For 9 crystals of three elements, Debye temperature, volume per atom and Poisson's ratio were computed at the SevenNet-l3i5+D3(BJ) level using SevenNet and are summarized in the table.

```
crystal        structure  elastic Debye temperature (K)  volume per atom (Å³)  Poisson's ratio
SiCO4             C222_1                            683                 10.37            0.071
ScInN2              Imma                            556                 12.02            0.282
AlInO3                Cm                            486                 11.19            0.273
ScPdAs      half-Heusler                            200                 19.10            0.439
CdHgS2              P3m1                            163                 25.72            0.399
Ca4PdS6             R-3c                            328                 20.62            0.314
GaInS3               R3c                            207                 20.30            0.413
Ba2Hf7Se16           R-3                            209                 25.49            0.323
Na3Ag2Cl5           C2/m                            221                 21.53            0.348
```

The largest volume per atom is found for CdHgS2, the smallest volume per atom for SiCO4. In most cases the volume per atom is smaller where the Debye temperature is higher.

Compared with ScPdAs, Na3Ag2Cl5 has a higher Debye temperature (221 K against 200 K), while its volume per atom is larger (21.53 Å³ against 19.10 Å³). The 3 crystals that contain indium have a mean volume per atom of 14.50 Å³, against 20.47 Å³ for the remainder.